Computed formation energy, volume per atom and net spin moment per atom, crystals that contain boron

Scope: 10 crystals that contain boron. Quantities: formation energy, volume per atom and net spin moment per atom. Method: PBE+U, run in VASP. The mean atomic mass is given for reference. It comes from the formula, not from the calculations.

| crystal | structure | formation energy (eV/atom) | volume per atom (Å³) | net moment per atom (μB) | mean atomic mass (u) |
|---|---|---|---|---|---|
| GdRu2GeB | Cmcm | -0.47 | 16.4 | 1.5 | 88.6 |
| Gd2Rh2Ru3B4 | Pbam | -0.40 | 13.0 | 1.3 | 78.8 |
| GdFe2BC | Cmcm | -0.23 | 11.9 | 1.1 | 58.4 |
| GdFe12B6 | R-3m | -0.29 | 10.3 | 0.6 | 47.0 |
| CaGdNi8B2 | P6/mmm | -0.37 | 12.6 | 0.6 | 57.4 |
| GdLuNi8B2 | P6/mmm | -0.50 | 12.3 | 0.6 | 68.6 |
| MgMnB3O7 | Cmme | -2.61 | 8.8 | 0.3 | 18.6 |
| Ni5B3O9F | Cm | -1.98 | 9.8 | 0.3 | 27.2 |
| LaFe3B4O12 | C2 | -2.59 | 10.6 | 0.2 | 27.1 |
| SrVBO5 | P3_121 | -2.88 | 13.3 | 0.0 | 28.7 |

The extremes of volume per atom are 16.4 Å³ for GdRu2GeB and 8.8 Å³ for MgMnB3O7. Most crystals with a larger volume per atom also show a higher mean atomic mass.

Compare SrVBO5 and GdFe2BC. The volume per atom is 13.3 Å³ for SrVBO5 and 11.9 Å³ for GdFe2BC, and the mean atomic mass is 28.7 u for SrVBO5 and 58.4 u for GdFe2BC. The crystal with the larger volume per atom thus has the lower mean atomic mass, against the tendency. For the 4 crystals that contain oxygen, the mean volume per atom is 10.6 Å³, compared with 12.8 Å³ for the others.